## Shear modulus and density of crystals that contain cadmium

The table lists the shear modulus and density of 6 crystals that contain cadmium. All values were calculated with PBE in VASP 6.6.1.

```
crystal    structure  shear modulus (GPa)  density (g/cm³)
ZnCdSe2         P3m1                   19              5.2
CdHgS2           R3m                   17              5.9
Mg3CdTe3S       Pmm2                   14              3.9
HfCdO3           R32                   41              8.3
Y2CdSe4       spinel                   18              4.9
Cd2SnO4         Pbam                   43              7.3
```

Crystals with a higher shear modulus mostly have a higher density as well. This is a tendency, not a strict rule. Against this tendency, the density of ZnCdSe2 (5.2 g/cm³) is lower than that of CdHgS2 (5.9 g/cm³), although ZnCdSe2 has a higher shear modulus (19 GPa against 17 GPa). The density ranges from 3.9 g/cm³ for Mg3CdTe3S to 8.3 g/cm³ for HfCdO3.